Density, formation energy and volume per atom of crystals of space group R3

The density, formation energy and volume per atom of 10 crystals of space group R3, calculated at the r2SCAN+D3(BJ) level with the unnamed plane-wave code, are listed in the table.

```
crystal,density (g/cm³),formation energy (eV/atom),volume per atom (Å³)
Hg6Se5S,7.9,-0.24,28.5
Cd6Se5S,5.5,-0.75,27.8
Ti3Te5Se,6.0,-0.90,26.3
Zr3SeS5,4.1,-1.83,23.3
Hf3SeS5,6.2,-1.83,22.9
Zn6Se5S,5.2,-0.85,21.8
Na2Li2TaNb3O12,5.3,-2.81,11.2
Mg2TiSnO6,4.9,-2.80,10.7
Zn2SiSnO6,6.2,-2.05,10.0
Ti2AlCuO6,4.8,-2.84,9.7
```

With 28.5 Å³, the volume per atom of Hg6Se5S is the largest in the set. The smallest volume per atom, 9.7 Å³, is calculated for Ti2AlCuO6. A broad positive correlation between volume per atom and formation energy is observed, with a larger volume per atom mostly going together with a higher formation energy. An exception is provided by Zr3SeS5 and Zn6Se5S: Zr3SeS5 has the larger volume per atom (23.3 Å³ against 21.8 Å³), yet its formation energy is lower (-1.83 eV/atom against -0.85 eV/atom). For the series Zn6Se5S 21.8 Å³, Cd6Se5S 27.8 Å³, Hg6Se5S 28.5 Å³, obtained by moving one element down its group, each step is accompanied by an increase in volume per atom.